Below are 14 crystals of two elements. For each, the density and effective hole mass were calculated with HSE06, using VASP.

```
crystal	structure	density (g/cm³)	hole mass (mₑ)
PbTe	rock salt	8.0	0.121
ZnTe	zinc blende	5.5	0.233
HfSe2	Pca2_1	8.2	0.273
In3Ru	P4_2/mnm	8.3	0.304
SrSe	CsCl type	5.0	0.348
GaN	zinc blende	6.1	0.408
In2S3	R-3c	4.9	0.666
GeS2	I-42d	3.1	0.670
GeSe2	P3_121	4.6	0.821
Ta2O5	C2/m	5.8	1.246
TiO2	I4_1/amd	3.9	1.413
SiO2	P4_12_12	2.2	1.667
SnO2	Pa-3	7.6	1.817
HfO2	P2_1/c	10.3	2.417
```

The density spans a range from 2.2 g/cm³ for SiO2 to 10.3 g/cm³ for HfO2. In this table, the effective hole mass and the density show no clear relation.